Volume per atom and effective hole mass of crystals of space group R3

The table lists the volume per atom and effective hole mass of 7 crystals of space group R3, calculated with r2SCAN in the unnamed code.

\begin{tabular}{lrr}
\hline
crystal & volume per atom (Å³) & hole mass (mₑ) \\
\hline
Na2Ta2S3O3 & 16.311 & 0.77 \\
Al7As6P & 22.526 & 0.28 \\
Si13C & 18.364 & 0.29 \\
LiTa2HO6 & 9.616 & 1.90 \\
Ti2MnNiO6 & 10.373 & 3.90 \\
LaSc2GaO6 & 12.011 & 1.82 \\
Zn6Se5S & 22.196 & 0.36 \\
\hline
\end{tabular}

Al7As6P has the largest volume per atom in the table, 22.526 Å³, and LiTa2HO6 the smallest, 9.616 Å³. The volume per atom mostly falls as the effective hole mass rises: a larger effective hole mass tends to come with a smaller volume per atom. Compare Ti2MnNiO6 and LiTa2HO6: the effective hole mass is 3.90 mₑ against 1.90 mₑ, so larger for Ti2MnNiO6, but the volume per atom of Ti2MnNiO6, 10.373 Å³, is larger than the 9.616 Å³ of LiTa2HO6. For the 4 crystals that contain oxygen, the volume per atom averages 12.078 Å³. For the others it averages 21.029 Å³.